## The density and volume per atom of crystals of space group I-42m that contain oxygen

The following table summarises the density and volume per atom obtained so far for 8 crystals of space group I-42m that contain oxygen. Every value comes from a calculation with PET-MAD-S 1.6, run in UPET.

```
crystal	density (g/cm³)	volume per atom (Å³)
SrCaTi2O6	4.6	11.54
Cs3VO4	4.2	25.67
SrAl2SnO6	5.7	10.31
La2CrO6	5.0	15.66
Zr3TiO8	5.6	11.07
SrCaHf2O6	7.3	13.25
LaAl2BiO6	7.7	10.74
KLaZr2O6	5.5	13.84
```

As the volume per atom becomes larger, the density generally becomes lower, though a few crystals may depart from this pattern. Against this trend, SrCaHf2O6 combines a larger volume per atom than Zr3TiO8 (13.25 Å³ versus 11.07 Å³) with a density that is higher (7.3 g/cm³ versus 5.6 g/cm³).

The higher density of SrCaHf2O6 compared with Zr3TiO8 comes despite its larger volume per atom. The explanation lies in the mean atomic mass, which is 58 u for SrCaHf2O6 and 37 u for Zr3TiO8, and because density is mass over volume per atom, the heavier atoms outweigh the extra room they occupy. With a volume per atom of 13.84 Å³ against 11.54 Å³ for SrCaTi2O6, KLaZr2O6 too has the larger volume per atom of its pair, and yet its density, at 5.5 g/cm³, is higher than the 4.6 g/cm³ found for SrCaTi2O6. That KLaZr2O6 is denser than SrCaTi2O6 even though each of its atoms occupies more volume follows from the mean atomic mass, 46 u for KLaZr2O6 against 32 u for SrCaTi2O6. With density given by mass over volume per atom, the heavier atoms of KLaZr2O6 settle the comparison. The volume per atom ranges from 10.31 Å³ for SrAl2SnO6 up to 25.67 Å³ for Cs3VO4.